The following table gives calculated values of longitudinal speed of sound and elastic constant C33 for 12 crystals that contain bismuth. All calculations used PBEsol and were run in VASP 6.6.1.

<table>
<tr><th>crystal</th><th>structure</th><th>longitudinal speed of sound (km/s)</th><th>C33 (GPa)</th></tr>
<tr><td>ScGa2BiO6</td><td>R3</td><td>5.798</td><td>204.01</td></tr>
<tr><td>GaBiO3</td><td>P6_3/mmc</td><td>5.183</td><td>216.25</td></tr>
<tr><td>NbBiO4</td><td>I4_1/amd</td><td>5.069</td><td>239.57</td></tr>
<tr><td>LiBiO3</td><td>R3c</td><td>4.967</td><td>173.49</td></tr>
<tr><td>ScGaBi2O6</td><td>R-3</td><td>4.964</td><td>180.42</td></tr>
<tr><td>YBiO3</td><td>P-3m1</td><td>4.887</td><td>166.13</td></tr>
<tr><td>ZrTiCo2Bi2</td><td>P-4m2</td><td>4.644</td><td>254.64</td></tr>
<tr><td>Al2InBi3</td><td>P3m1</td><td>3.165</td><td>72.97</td></tr>
<tr><td>Sr2Bi</td><td>I4/mmm</td><td>3.092</td><td>74.48</td></tr>
<tr><td>Bi4Te3</td><td>R-3m</td><td>2.884</td><td>52.46</td></tr>
<tr><td>BaAuBi</td><td>P6_3/mmc</td><td>2.858</td><td>50.17</td></tr>
<tr><td>LiBiF6</td><td>R-3</td><td>2.707</td><td>48.48</td></tr>
</table>

At one end of the longitudinal speed of sound range stands ScGa2BiO6 with 5.798 km/s. At the other end stands LiBiF6 with 2.707 km/s. The longitudinal speed of sound and the elastic constant C33 tend to rise together: where the longitudinal speed of sound is higher, the elastic constant C33 is usually higher too.

An exception: ScGa2BiO6 has a higher longitudinal speed of sound than ZrTiCo2Bi2 (5.798 km/s and 4.644 km/s), but the elastic constant C33 of ScGa2BiO6, 204.01 GPa, is lower than that of ZrTiCo2Bi2, 254.64 GPa. The mean longitudinal speed of sound is 5.145 km/s over the 6 crystals that contain oxygen and 3.225 km/s over the rest.